Silver-doped crystals and their calculated distance to the site's neighbours and change in volume per atom

The following table reports the distance to the site's neighbours and change in volume per atom of 12 silver-doped crystals. All values were computed at the PET-OMat-S level with UPET.

| crystal | crystal structure | defect | mean distance to neighbours (Å) | change in volume (%) |
|---|---|---|---|---|
| PaIr3 | P4/mmm | Ag-doped, +2.4% biaxial strain in the (001) plane, cell of 32 atoms | 2.925 | 0.1 |
| Pt2Si | I4/mmm | Ag-doped, cell of 24 atoms | 2.747 | 0.8 |
| Fe2PtRu | P4/mmm | Ag-doped, cell of 32 atoms | 2.726 | 1.1 |
| Al2CdSe4 | I-4 | Ag-doped, cell of 35 atoms | 2.684 | 0.0 |
| Al2Cu | I4/mcm | Ag-doped, cell of 24 atoms | 2.658 | 2.6 |
| Cr2CuS4 | spinel | Ag-doped, cell of 28 atoms | 2.420 | 2.5 |
| CoNi2S4 | I4_1/amd | Ag-doped, cell of 28 atoms | 2.410 | 4.6 |
| MgCdSn2O6 | R3 | Ag-doped, cell of 40 atoms | 2.336 | 2.3 |
| MgZnO2 | Pmc2_1 | Ag-doped, cell of 32 atoms | 2.275 | 1.9 |
| AlInCdO4 | R3m | Ag-doped, cell of 28 atoms | 2.226 | -0.3 |
| BaCu2O2 | I4_1/amd | Ag-doped, cell of 30 atoms | 2.088 | 1.1 |
| Na5AuSO2 | P4/mmm | Ag-doped, cell of 36 atoms | 2.029 | 0.0 |

Within this set, the change in volume per atom does not vary in any consistent way with the distance to the site's neighbours. For Ag-doped Al2CdSe4 and Ag-doped Al2Cu, the distance to the site's neighbours is almost equal (2.684 Å and 2.658 Å), but the change in volume per atom is 0.0 % and 2.6 %, respectively.